Calculated lattice parameter a and density of states near the Fermi level of crystals of space group I4mm that contain arsenic

Here we consider 9 crystals of space group I4mm that contain arsenic and report their lattice parameter a and density of states near the Fermi level, which were calculated at the PBEsol level with GPAW 26.7.0.

| crystal | a (Å) | DOS within 0.2 eV of the Fermi level (states/eV per atom) |
|---|---|---|
| AlWAs | 3.28 | 0.153 |
| GaMoAs | 3.28 | 0.223 |
| KCo2SbAs | 3.79 | 0.445 |
| CaFe2AsP | 3.87 | 0.457 |
| BaFe2AsP | 3.84 | 0.582 |
| BaRh2AsP | 3.97 | 0.628 |
| BaNi2SbAs | 4.26 | 0.703 |
| BaNi2BiAs | 4.31 | 0.719 |
| BaNi2AsP | 3.96 | 0.752 |

The density of states near the Fermi level ranges from 0.153 states/eV per atom for AlWAs to 0.752 states/eV per atom for BaNi2AsP. Crystals with a larger lattice parameter a tend to have a higher density of states near the Fermi level as well. An example of an exception is provided by BaNi2SbAs and BaNi2AsP. The lattice parameter a is larger for BaNi2SbAs (4.26 Å) than for BaNi2AsP (3.96 Å), but the density of states near the Fermi level is lower for BaNi2SbAs, at 0.703 states/eV per atom against 0.752 states/eV per atom. The 5 crystals that contain barium have a mean density of states near the Fermi level of 0.677 states/eV per atom, compared with 0.320 states/eV per atom for the rest.